**Crystals of space group C2/m that contain silicon: volume per atom and formation energy**

The table lists volume per atom and formation energy for 12 crystals of space group C2/m that contain silicon, calculated with r2SCAN in the unnamed code. Mean atomic masses come from the chemical formulas, not from the calculations.

```
crystal     volume per atom (Å³)  mean atomic mass (u)  formation energy (eV/atom)
Y2Si2Se7                  28.395                    72                      −1.080
Zr2Ti2SiGe                18.110                    63                      −0.693
Pd3PtSi8                  15.874                    62                      −0.238
Co3Pt2Si10                13.779                    57                      −0.432
Ni5Si3Ge2                 12.673                    52                      −0.185
Co3PtSi8                  13.250                    50                      −0.430
Co4PtSi10                 13.099                    47                      −0.428
Y2Si2S7                   24.474                    42                      −1.387
WSiGe2O8                   9.417                    40                      −2.011
ZrSiGe2O8                  9.703                    33                      −2.458
Y2Si2O7                   13.032                    31                      −3.513
MgSiO3                     9.973                    20                      −3.027
```

Of all entries, Y2Si2Se7 reaches the largest volume per atom, 28.395 Å³, while WSiGe2O8 has the smallest volume per atom, 9.417 Å³. Sorting by volume per atom roughly sorts by mean atomic mass as well, with higher mean atomic masses mostly among crystals of larger volume per atom.

The tendency fails for Y2Si2S7 compared with Co3Pt2Si10. Its volume per atom is larger (24.474 Å³ against 13.779 Å³), but its mean atomic mass is lower (42 u against 57 u). The same deviation occurs for Co4PtSi10 and Ni5Si3Ge2. With 13.099 Å³ against 12.673 Å³, Co4PtSi10 has the larger volume per atom, yet its mean atomic mass of 47 u is lower than the 52 u of Ni5Si3Ge2. Crystals that contain yttrium (3 in the table) average 21.967 Å³ in volume per atom, while the others average 12.875 Å³.